## A look at the longitudinal speed of sound and Young's modulus of crystals that contain thorium

Using the unnamed code and PBEsol, I worked out the longitudinal speed of sound and Young's modulus of 15 crystals that contain thorium. The results are gathered in the table.

<table>
<tr><th>crystal</th><th>longitudinal speed of sound (km/s)</th><th>Young's modulus (GPa)</th></tr>
<tr><td>ThVB4 (Cmmm)</td><td>7.6</td><td>450.9</td></tr>
<tr><td>ThY3N4 (Pm-3m)</td><td>6.6</td><td>279.3</td></tr>
<tr><td>ThSiO4 (I4_1/amd)</td><td>6.2</td><td>161.1</td></tr>
<tr><td>ThN (rock salt)</td><td>5.1</td><td>234.9</td></tr>
<tr><td>Th4SeS3O4 (I4mm)</td><td>5.0</td><td>176.3</td></tr>
<tr><td>ThSi2 (P6/mmm)</td><td>4.8</td><td>136.6</td></tr>
<tr><td>ThPd2Ge2 (I4/mmm)</td><td>4.5</td><td>136.6</td></tr>
<tr><td>Th3ScAs4 (Pm-3m)</td><td>4.5</td><td>129.2</td></tr>
<tr><td>ThV2H2 (P6/mmm)</td><td>4.3</td><td>93.3</td></tr>
<tr><td>ThIr2 (cubic Laves)</td><td>4.3</td><td>230.1</td></tr>
<tr><td>ThPt2 (cubic Laves)</td><td>4.1</td><td>203.2</td></tr>
<tr><td>ThRu2 (cubic Laves)</td><td>4.0</td><td>42.7</td></tr>
<tr><td>Th2SiGe (Pmc2_1)</td><td>4.0</td><td>103.4</td></tr>
<tr><td>Th2BiN2 (I4/mmm)</td><td>3.5</td><td>103.9</td></tr>
<tr><td>ThPd (Pnma)</td><td>3.4</td><td>59.9</td></tr>
</table>

Crystals with a higher longitudinal speed of sound mostly turn out to have a higher Young's modulus as well. The rule does not hold for ThSi2 compared with ThIr2. Its longitudinal speed of sound is higher (4.8 km/s versus 4.3 km/s), but its Young's modulus is lower (136.6 GPa versus 230.1 GPa). Likewise, ThPd2Ge2 has a higher longitudinal speed of sound than ThPt2 (4.5 km/s and 4.1 km/s), while the Young's modulus of ThPd2Ge2, 136.6 GPa, is lower than the 203.2 GPa of ThPt2. If I sort the table by Young's modulus, ThVB4 comes out on top at 450.9 GPa and ThRu2 at the bottom at 42.7 GPa.